The volume per atom and density shown here for 12 crystals of space group Cm that contain nitrogen come from rev-vdW-DF2 calculations run in CP2K. The column for mean atomic mass is derived from the formula alone.

```
crystal        volume per atom (Å³)  mean atomic mass (u)  density (g/cm³)
HfWN2                        10.880                    98           14.894
TaNbN                        13.435                    96           11.860
TaVN                         11.938                    82           11.401
Ta2NbWMo2C3N3                10.412                    76           12.075
AlGa2In3N6                   13.668                    50            6.023
In2B2PN3                     12.463                    41            5.400
YAl2Ga3N6                    12.328                    36            4.895
InB3P2N2                     11.409                    30            4.316
ScAl4InN6                    11.921                    29            4.083
ScAl4GaN6                    11.347                    26            3.740
GaB3P2N2                     10.382                    24            3.841
AlB3P2N2                     10.180                    19            3.046
```

Where the density is higher, the mean atomic mass tends to be higher too. Against the tendency, Ta2NbWMo2C3N3 has a higher density than TaNbN (12.075 g/cm³ against 11.860 g/cm³) and still a mean atomic mass that is lower, 76 u against 96 u. A mean density of 11.779 g/cm³ is found for the 3 crystals that contain tantalum, against 5.582 g/cm³ for the others.